Summary of mean nearest-neighbour distance and surface energy in films that contain sulfur

This table covers 13 films that contain sulfur. Their mean nearest-neighbour distance and surface energy were calculated in SevenNet at the SevenNet-l3i5 level.

<table>
<tr><th>crystal</th><th>crystal structure</th><th>film</th><th>mean nearest-neighbour distance (Å)</th><th>surface energy (J/m²)</th></tr>
<tr><td>Cd5Te2SeS2(11-20)</td><td>R3m</td><td>4.3 Å</td><td>2.60</td><td>0.166</td></tr>
<tr><td>ZnCu2GeSe2S2(110)</td><td>Pmn2_1</td><td>10.0 Å</td><td>2.30</td><td>0.198</td></tr>
<tr><td>In4SeS5(100)</td><td>C2</td><td>9.7 Å</td><td>2.51</td><td>0.243</td></tr>
<tr><td>Li2Ga2Se3S(010)</td><td>Cm</td><td>5.9 Å</td><td>2.36</td><td>0.246</td></tr>
<tr><td>Zn2SeS(11-20)</td><td>R3m</td><td>7.8 Å</td><td>2.34</td><td>0.380</td></tr>
<tr><td>HfSnS4(110)</td><td>I4_1/a</td><td>6.6 Å</td><td>2.51</td><td>0.388</td></tr>
<tr><td>Cd2SeS(11-20)</td><td>R-3m</td><td>7.9 Å</td><td>2.58</td><td>0.404</td></tr>
<tr><td>LuS(001)</td><td>rock salt</td><td>21.2 Å</td><td>2.65</td><td>0.520</td></tr>
<tr><td>BeS(10-10)</td><td>wurtzite</td><td>17.7 Å</td><td>2.08</td><td>0.543</td></tr>
<tr><td>PtS(101)</td><td>P4_2/mmc</td><td>12.1 Å</td><td>2.31</td><td>0.646</td></tr>
<tr><td>Pd4S(001)</td><td>P-42_1c</td><td>5.5 Å</td><td>2.34</td><td>0.831</td></tr>
<tr><td>Ni3S2(0001)</td><td>R32</td><td>7.1 Å</td><td>2.21</td><td>0.901</td></tr>
<tr><td>GdS(110)</td><td>rock salt</td><td>7.8 Å</td><td>2.76</td><td>0.981</td></tr>
</table>

In this set, the surface energy is highest for GdS(110) (0.981 J/m²) and lowest for Cd5Te2SeS2(11-20) (0.166 J/m²). Here the surface energy does not follow the mean nearest-neighbour distance in any obvious way. Compare Li2Ga2Se3S(010) and Pd4S(001). Their mean nearest-neighbour distances are close, 2.36 Å and 2.34 Å, yet their surface energies are 0.246 J/m² and 0.831 J/m².